Lead-doped crystals: density of states near the Fermi level and substitution energy

Data: density of states near the Fermi level and substitution energy of 8 lead-doped crystals, each value calculated in the unnamed code with r2SCAN.

```
crystal  crystal structure                      defect  DOS within 0.4 eV of the Fermi level (states/eV per atom)  substitution energy (eV)
LaIrGe              I4_1md  Pb-doped, cell of 30 atoms                                                       0.65                       1.4
GaPt5P              P4/mmm  Pb-doped, cell of 28 atoms                                                       0.23                       1.8
MoP                WC type  Pb-doped, cell of 36 atoms                                                       0.42                       6.1
AlPt3               I4/mcm  Pb-doped, cell of 32 atoms                                                       0.51                       2.8
TiAl6Mo               C2/m  Pb-doped, cell of 48 atoms                                                       0.33                       4.8
CuAsS                 Pnma  Pb-doped, cell of 48 atoms                                                       0.15                       0.1
Ga5Pd               I4/mcm  Pb-doped, cell of 24 atoms                                                       0.23                       1.4
InRh             CsCl type  Pb-doped, cell of 32 atoms                                                       0.52                       1.6
```

Between the density of states near the Fermi level and the substitution energy there is no clear relation in this data. The defects are neutral, and their energies refer to atoms exchanged with the pure elements.